# Defect formation energy, density of states near the Fermi level and outward shift of the neighbours of point defects in crystals that contain scandium

The table lists defect formation energy, density of states near the Fermi level and outward shift of the neighbours for 16 point defects in crystals that contain scandium, calculated with PBEsol in the unnamed code.

| crystal | crystal structure | defect | defect formation energy (eV) | DOS within 0.4 eV of the Fermi level (states/eV per atom) | mean outward shift of neighbours (Å) |
|---|---|---|---|---|---|
| MgSc | CsCl type | Mg vacancy, cell of 31 atoms | 1.8 | 1.181 | -0.08 |
| Sc7P3 | P6_3mc | Sc vacancy (site 1 of 3), cell of 39 atoms | 2.6 | 1.025 | 0.00 |
| ScNi2 | cubic Laves | Ni-on-Sc antisite, cell of 24 atoms | -0.5 | 0.835 | -0.05 |
| Ba2ScPbO6 | Fm-3m | Sc-on-Ba antisite, cell of 30 atoms | -2.0 | 0.719 | -0.08 |
| ScAl | R-3m | Sc-on-Al antisite, +4.5% biaxial strain in the (111) plane, cell of 32 atoms | -0.2 | 0.711 | 0.06 |
| ScInCu | P6_3/mmc | Cu vacancy, cell of 35 atoms | 1.1 | 0.710 | -0.13 |
| ScZrHg6 | P-6m2 | Sc-on-Hg antisite (site 1 of 2), cell of 24 atoms | -0.3 | 0.599 | -0.01 |
| ScCu2N2Cl | P-6m2 | N vacancy, cell of 23 atoms | -0.9 | 0.533 | 0.23 |
| Sc4Ir7Si6 | Im-3m | Ir vacancy (6-fold site), cell of 33 atoms | 5.5 | 0.477 | 0.06 |
| Sc8N5 | R-3m | Sc vacancy (site 3 of 4), cell of 51 atoms | 5.7 | 0.473 | 0.13 |
| ScZrGa2Ge2 | Amm2 | Sc-on-Ge antisite (next to 4 Ga, 2 Ge, 4 Sc and 2 Zr), cell of 36 atoms | 0.5 | 0.470 | 0.00 |
| ScNbC2 | R-3m | Nb vacancy, cell of 27 atoms | 9.5 | 0.349 | 0.11 |
| ScAs | rock salt | Sc-on-As antisite, cell of 32 atoms | 7.5 | 0.338 | 0.17 |
| Y3Sc2InP6 | P3m1 | Y vacancy (site 3 of 3), cell of 47 atoms | 6.2 | 0.296 | 0.04 |
| Sc3GeN2 | P6_3/mmc | Sc vacancy (3-fold site), cell of 35 atoms | 4.4 | 0.221 | 0.20 |
| Sc3TiN4 | Pm-3m | Sc vacancy, cell of 31 atoms | 6.9 | 0.106 | 0.08 |

The Nb vacancy in ScNbC2 has the highest defect formation energy in the table, 9.5 eV, and the Sc-on-Ba antisite in Ba2ScPbO6 the lowest, -2.0 eV. Crystals with a higher defect formation energy mostly have a lower density of states near the Fermi level. An exception: the Mg vacancy in MgSc has a higher defect formation energy than the N vacancy in ScCu2N2Cl (1.8 eV against -0.9 eV), while its density of states near the Fermi level is higher (1.181 states/eV per atom against 0.533 states/eV per atom). The Sc vacancy in Sc7P3 and the Sc-on-Hg antisite in ScZrHg6 likewise go against the tendency. The defect formation energy of the Sc vacancy in Sc7P3 is higher (2.6 eV against -0.3 eV), and still its density of states near the Fermi level is higher (1.025 states/eV per atom against 0.599 states/eV per atom).

The defects are neutral. Their energies refer to atoms exchanged with the pure elements.